We report calculated elastic constant C13, bulk modulus, elastic constant C44 and elastic constant C33 for 8 crystals of space group P4/nmm. Calculations used PET-OMat-S in UPET 0.3.1.

```json
[
  {"crystal": "TaVN", "C13 (GPa)": 161.6, "bulk modulus (GPa)": 269, "C44 (GPa)": 99.05, "C33 (GPa)": 444.5},
  {"crystal": "CoAg", "C13 (GPa)": 103.8, "bulk modulus (GPa)": 115, "C44 (GPa)": 52.59, "C33 (GPa)": 139.0},
  {"crystal": "CaLiBi", "C13 (GPa)": 19.8, "bulk modulus (GPa)": 31, "C44 (GPa)": 25.36, "C33 (GPa)": 43.5},
  {"crystal": "Co2As", "C13 (GPa)": 112.1, "bulk modulus (GPa)": 159, "C44 (GPa)": 18.48, "C33 (GPa)": 357.0},
  {"crystal": "ThBi2", "C13 (GPa)": 39.5, "bulk modulus (GPa)": 62, "C44 (GPa)": 17.87, "C33 (GPa)": 84.5},
  {"crystal": "KLiSe", "C13 (GPa)": 15.6, "bulk modulus (GPa)": 24, "C44 (GPa)": 13.66, "C33 (GPa)": 35.3},
  {"crystal": "ThSb2", "C13 (GPa)": 50.6, "bulk modulus (GPa)": 72, "C44 (GPa)": 19.18, "C33 (GPa)": 92.3},
  {"crystal": "ThAs2", "C13 (GPa)": 63.8, "bulk modulus (GPa)": 90, "C44 (GPa)": 24.34, "C33 (GPa)": 114.1}
]
```

The highest elastic constant C13 is found for TaVN, the lowest elastic constant C13 for KLiSe. Sorted by bulk modulus or by elastic constant C13, the crystals appear in the same sequence. The elastic constant C13 decreases steadily in the series ThAs2 63.8 GPa, ThSb2 50.6 GPa, ThBi2 39.5 GPa.